## A worked example: band gap and formation energy in crystals that contain lead

We calculated the band gap and formation energy of 10 crystals that contain lead with PBE, running the calculations in Quantum ESPRESSO 7.5. The table gathers the results. Note the difference in origin: the mean atomic mass follows from the formula, not from the calculations.

```json
[
  {"crystal": "SrCaTi4Pb2O12 (I4/mmm)", "band gap (eV)": 1.9, "mean atomic mass (u)": 46.28, "formation energy (eV/atom)": -2.6898},
  {"crystal": "TaPbO3 (cubic perovskite)", "band gap (eV)": 0.0, "mean atomic mass (u)": 87.23, "formation energy (eV/atom)": -2.0290},
  {"crystal": "Pb2TeS (C2/m)", "band gap (eV)": 1.2, "mean atomic mass (u)": 143.51, "formation energy (eV/atom)": -0.3887},
  {"crystal": "Si3Pb3N8 (Pm)", "band gap (eV)": 0.0, "mean atomic mass (u)": 58.42, "formation energy (eV/atom)": 0.1863},
  {"crystal": "NbGaPb2O6 (P4/mmm)", "band gap (eV)": 1.3, "mean atomic mass (u)": 67.30, "formation energy (eV/atom)": -1.8274},
  {"crystal": "CsPbICl2 (P4/mmm)", "band gap (eV)": 1.7, "mean atomic mass (u)": 107.58, "formation energy (eV/atom)": -1.4159},
  {"crystal": "La2SnPbS6 (I4/m)", "band gap (eV)": 0.3, "mean atomic mass (u)": 79.61, "formation energy (eV/atom)": -1.0641},
  {"crystal": "YCoPb5 (P4/mmm)", "band gap (eV)": 0.0, "mean atomic mass (u)": 169.12, "formation energy (eV/atom)": 0.0094},
  {"crystal": "TaSi2Ge2PbC2 (P2)", "band gap (eV)": 0.0, "mean atomic mass (u)": 76.70, "formation energy (eV/atom)": 0.4856},
  {"crystal": "Pd2Pb (P6_3/mmc)", "band gap (eV)": 0.0, "mean atomic mass (u)": 140.01, "formation energy (eV/atom)": -0.1167}
]
```

There is a tendency here, though not a strict law. A higher formation energy generally goes with a smaller band gap. Pb2TeS and TaPbO3 run against this tendency. Pb2TeS has the higher formation energy of the two (-0.3887 eV/atom and -2.0290 eV/atom), while its band gap is larger (1.2 eV and 0.0 eV).

Calculations with PBE usually underestimate band gaps compared with measurements.